## Band gaps for crystals of space group C222, as calculated

For 11 crystals of space group C222, the table gives the band gaps. These are calculated values, obtained with PW91 in VASP 6.6.1. Before these calculations, the structures were relaxed with a different method, PBEsol. Unlike the other columns, the mean atomic mass needs no calculation of this kind, since the formula alone fixes it.

```
crystal        band gap (eV)  mean atomic mass (u)
Si2CO6                   6.0                 18.24
TiSi2O6                  4.2                 22.23
Si2GeO6                  4.7                 24.98
ZrSi2O6                  5.2                 27.04
Si2SnO6                  3.4                 30.10
HfTiV2O8                 0.0                 38.02
ZrTi2NbSi6Ge2            0.0                 49.47
ZrHf2TiO8                3.0                 52.01
Hf2TiRuO8                0.0                 52.83
WMo2Si6                  0.0                 60.47
Ta2WSi6                  0.0                 79.36
```

The mean band gap is 3.3 eV for the 8 crystals that contain oxygen and 0.0 eV for all the others. As a rule of thumb, a larger band gap goes with a lower mean atomic mass in this table, with some exceptions. ZrSi2O6 and TiSi2O6 go against the tendency. Although the band gap of ZrSi2O6 is larger (5.2 eV versus 4.2 eV), its mean atomic mass is higher than that of TiSi2O6 (27.04 u versus 22.23 u).